Minimum direct gaps of crystals that contain oxygen

Below are 8 crystals that contain oxygen. The columns give their minimum direct gaps. These values come from r2SCANh calculations in VASP. The geometry of each crystal was first relaxed with LDA. The mean atomic mass does not come from the calculations. The formula fixes it.

| crystal | mean atomic mass (u) | minimum direct gap (eV) |
|---|---|---|
| AlIn3O6 (R3) | 47 | 3.6 |
| MgHfO3 (P4mm) | 50 | 3.7 |
| MgZrO3 (P4mm) | 33 | 3.8 |
| Ba2TiSnO6 (Fm-3m) | 54 | 4.6 |
| Sr2TiSnO6 (P4mm) | 44 | 4.7 |
| La2AlGaO6 (P4/mmm) | 47 | 4.9 |
| La2O3 (P-3m1) | 65 | 5.2 |
| Y2O3 (P-3m1) | 45 | 6.2 |

In this table, the minimum direct gap and the mean atomic mass show no clear relation. The minimum direct gap ranges from 3.6 eV to 6.2 eV. The low end is AlIn3O6. The high end is Y2O3.